## Overview of formation energy, mean nearest-neighbour distance and Fermi velocity in crystals that contain platinum

The table below lists the formation energy, mean nearest-neighbour distance and Fermi velocity of 14 crystals that contain platinum, all calculated with r2SCAN in VASP.

```
crystal      structure  formation energy (eV/atom)  mean nearest-neighbour distance (Å)  mean Fermi velocity (×10⁵ m/s)
PtS        zinc blende                      -0.027                                2.327                            6.25
PdPt              R-3m                      -0.045                                2.766                            3.52
CoNiPt            I4mm                      -0.075                                2.524                            4.12
AgPt              R-3m                      -0.084                                2.792                            8.86
NbPt         NiAs type                      -0.248                                2.685                            3.83
V3Pt        Cu3Au type                      -0.274                                2.695                            2.79
NbAlCuPt         F-43m                      -0.477                                2.692                            4.21
CoPtSi    half-Heusler                      -0.508                                2.367                            6.62
GaInPt    half-Heusler                      -0.564                                2.684                           11.34
Ga2Pt     antifluorite                      -0.636                                2.570                           11.31
PtSnO2            R-3m                      -0.743                                2.087                            4.26
TiAlCuPt         F-43m                      -0.783                                2.648                            2.72
LuPt3       Cu3Au type                      -1.120                                2.870                            4.15
ZrPt              Cmcm                      -1.225                                2.773                            4.82
```

We see no consistent pattern between the mean nearest-neighbour distance and the formation energy among these entries.